This table gives the density, lattice parameter a and formation energy of 14 crystals with the Heusler structure, as obtained from PET-OMat-S calculations carried out in UPET 0.3.1. The column with the mean atomic mass contains no calculated values. These follow from the formula of each crystal.

```
crystal	density (g/cm³)	mean atomic mass (u)	a (Å)	formation energy (eV/atom)
Li2GdIn	5.74	71.5	6.9185	-0.317
TiAlFe2	6.28	46.6	5.8230	-0.451
MgZn2Ag	6.55	65.7	6.4362	-0.071
VAlFe2	6.79	47.4	5.7019	-0.434
VMn2Si	6.86	47.2	5.6767	-0.537
Al2CoRu	7.02	53.5	5.8708	-0.631
LiIn2Pd	7.85	85.8	6.6219	-0.465
TiMn2Mo	8.01	63.4	5.9468	-0.233
GaNi2Cu	8.89	62.7	5.7214	-0.247
CdNi2Ru	9.92	82.7	6.0519	0.311
NbRuMo2	10.07	96.5	6.3379	0.101
LuInAg2	10.20	126.4	6.9057	-0.326
FeCo2Pt	12.15	92.2	5.8639	0.011
MnAlPt2	13.20	118.0	6.1928	-0.695
```

Among the crystals in the table, Li2GdIn has the largest lattice parameter a (6.9185 Å) and VMn2Si has the smallest lattice parameter a (5.6767 Å). Looking down the table, one sees that the mean atomic mass mostly follows the lattice parameter a: crystals with a larger lattice parameter a usually have a higher mean atomic mass. A comparison of Li2GdIn with MnAlPt2 runs against this tendency: Li2GdIn has a larger lattice parameter a (6.9185 Å against 6.1928 Å), and yet its mean atomic mass, 71.5 u, is lower than the 118.0 u of MnAlPt2. Here, too, the tendency does not hold for MgZn2Ag compared with FeCo2Pt. With 6.4362 Å, MgZn2Ag has the larger lattice parameter a of the two (against 5.8639 Å for FeCo2Pt), but its mean atomic mass, 65.7 u, is lower than that of FeCo2Pt, 92.2 u.